## Crystals that contain manganese: net spin moment per atom, degree of spin polarisation near the Fermi level and density of states near the Fermi level

Here we compare net spin moment per atom, degree of spin polarisation near the Fermi level and density of states near the Fermi level for 6 crystals that contain manganese. The values come from calculations with v2-sregTM, run in VASP 6.6.1. The structures were relaxed beforehand with PBEsol, a different method. One column is different. The mean atomic mass comes from the formula, not from the calculations.

| crystal | net moment per atom (μB) | degree of spin polarisation (%) | mean atomic mass (u) | DOS within 0.2 eV of the Fermi level (states/eV per atom) |
|---|---|---|---|---|
| Mn2SiGe (P2_1) | 0.50 | 75.53 | 52.65 | 0.487 |
| MnNi (CsCl type) | 2.23 | 62.56 | 56.82 | 0.763 |
| MnPtGe (P6_3/mmc) | 1.17 | 29.60 | 107.55 | 0.526 |
| MnCoRhGe (F-43m) | 1.25 | 95.15 | 72.35 | 0.256 |
| MnAlCo2 (Heusler) | 1.00 | 86.98 | 49.95 | 0.490 |
| MnCoGe (P6_3/mmc) | 1.06 | 8.43 | 62.17 | 0.686 |

In most cases, the density of states near the Fermi level is lower when the degree of spin polarisation near the Fermi level is higher. This is a tendency, not a law. MnNi goes against this. Its degree of spin polarisation near the Fermi level is higher than that of MnPtGe, 62.56 % against 29.60 %. Yet its density of states near the Fermi level is higher: 0.763 states/eV per atom against 0.526 states/eV per atom. Of all the crystals here, MnCoRhGe has the highest degree of spin polarisation near the Fermi level. Its value is 95.15 %. The lowest degree of spin polarisation near the Fermi level is that of MnCoGe, 8.43 %.